## Elastic constant C33, transverse speed of sound, shear modulus and density calculated for crystals that contain selenium

Calculations with SevenNet-0 in SevenNet give the elastic constant C33, transverse speed of sound, shear modulus and density of the 7 crystals that contain selenium listed in the table below.

| crystal | structure | C33 (GPa) | transverse speed of sound (km/s) | shear modulus (GPa) | density (g/cm³) |
|---|---|---|---|---|---|
| ZrTaSe2 | P-6m2 | 335 | 1.90 | 28.5 | 7.9 |
| Cd2SnSe3 | P-3m1 | 85 | 1.85 | 21.9 | 6.4 |
| ZnCd4Te4Se | R3m | 58 | 1.37 | 10.3 | 5.4 |
| Zn4TeSe3 | P3m1 | 92 | 1.89 | 18.4 | 5.2 |
| Be3HgSe2S2 | P3m1 | 134 | 2.38 | 28.1 | 5.0 |
| KAuSeO6 | P312 | 47 | 2.01 | 19.5 | 4.8 |
| Mg4TeSe3 | P3m1 | 66 | 2.16 | 15.6 | 3.3 |

A higher shear modulus mostly goes together with a higher elastic constant C33 in this table, although some crystals depart from this. The tendency does not hold for KAuSeO6 and Mg4TeSe3. Here the crystal with the higher shear modulus, KAuSeO6 (19.5 GPa against 15.6 GPa), has the lower elastic constant C33: 47 GPa against 66 GPa. ZrTaSe2 and Be3HgSe2S2 have nearly the same shear modulus, 28.5 GPa and 28.1 GPa, but clearly different elastic constant C33: 335 GPa for ZrTaSe2 and 134 GPa for Be3HgSe2S2. The elastic constant C33 spans a range from 47 GPa for KAuSeO6 up to 335 GPa for ZrTaSe2.